Each row holds one of 16 crystals of space group Cm. The columns give the Debye temperature and bulk modulus, calculated with PET-OMat-S in UPET. These calculations do not tell whether each crystal can be made. A few of them have only been described on paper.

| crystal | elastic Debye temperature (K) | bulk modulus (GPa) |
|---|---|---|
| CoNiPt6Si8 | 344.9 | 175.4 |
| Cs3K9Zn2Se8 | 162.4 | 17.0 |
| NiPt3Si4 | 336.0 | 170.4 |
| B3SbAsP | 622.8 | 122.6 |
| ZnCd2Hg3Te3S3 | 166.4 | 40.6 |
| Nb3VC2N2 | 712.9 | 294.9 |
| Ga4SbAsP2 | 330.8 | 60.3 |
| AlGa3InAs4P | 316.7 | 60.5 |
| Si9Ge | 569.0 | 84.3 |
| Al5Cu4Au | 375.5 | 108.0 |
| Si7Ge2SnC2 | 487.6 | 90.5 |
| AlGa2B3N6 | 860.3 | 230.7 |
| AlGa5Sb6 | 247.3 | 44.2 |
| Ti2VCr2N5 | 728.1 | 228.3 |
| Co2RhIr | 424.0 | 145.4 |
| Si8GeSn3 | 317.1 | 54.3 |

The bulk modulus ranges from 17.0 GPa for Cs3K9Zn2Se8 to 294.9 GPa for Nb3VC2N2. As a rule, a higher bulk modulus comes with a higher Debye temperature. The trend is clear but not strict. NiPt3Si4 and Si9Ge form an exception. The bulk modulus of NiPt3Si4 is 170.4 GPa, against 84.3 GPa for Si9Ge. The Debye temperature of NiPt3Si4 is 336.0 K, which is lower than the 569.0 K of Si9Ge.